### Calculated Young's modulus, minimum optical phonon frequency and density of crystals that contain gallium

We collect here the Young's modulus, minimum optical phonon frequency and density of 9 crystals that contain gallium. Each value was computed with MACE-MPA-0+D3(BJ) using MACE.

\begin{tabular}{lrrrr}
\hline
crystal & structure & Young's modulus (GPa) & min. optical phonon at Γ (cm⁻¹) & density (g/cm³) \\
\hline
Lu2GaInSe6 & P-6m2 & 35 & -91.84 & 6.4 \\
GdAlGa2O6 & Cm & 158 & 88.12 & 5.7 \\
GaInAs2 & P3m1 & 65 & 46.81 & 5.4 \\
Ga2In4Sb3P3 & Cm & 62 & 35.97 & 5.3 \\
Al2GaInSb4 & P-42m & 60 & 45.14 & 5.0 \\
Ga2AsP & R3m & 104 & 72.37 & 4.7 \\
GaSiO3 & P-31m & 170 & 175.60 & 4.2 \\
Li2AlGaO4 & Pc & 137 & 151.01 & 3.4 \\
Al6GaP7 & R3m & 113 & 49.76 & 2.6 \\
\hline
\end{tabular}

Of the crystals listed, GaSiO3 has the highest Young's modulus, at 170 GPa. The lowest Young's modulus belongs to Lu2GaInSe6, at 35 GPa. The data show a tendency for the minimum optical phonon frequency and the Young's modulus to move together. A crystal with a higher minimum optical phonon frequency mostly has a higher Young's modulus.

Al2GaInSb4 runs against this tendency when compared with Ga2In4Sb3P3. Its minimum optical phonon frequency is higher, with 45.14 cm⁻¹ as opposed to 35.97 cm⁻¹. Its Young's modulus, however, is lower, with 60 GPa as opposed to 62 GPa. The mean Young's modulus is 155 GPa over the 3 crystals that contain oxygen. Over all other crystals it is 73 GPa. Where a frequency in the table is negative, it should be read as imaginary. The structure is then not stable in this form.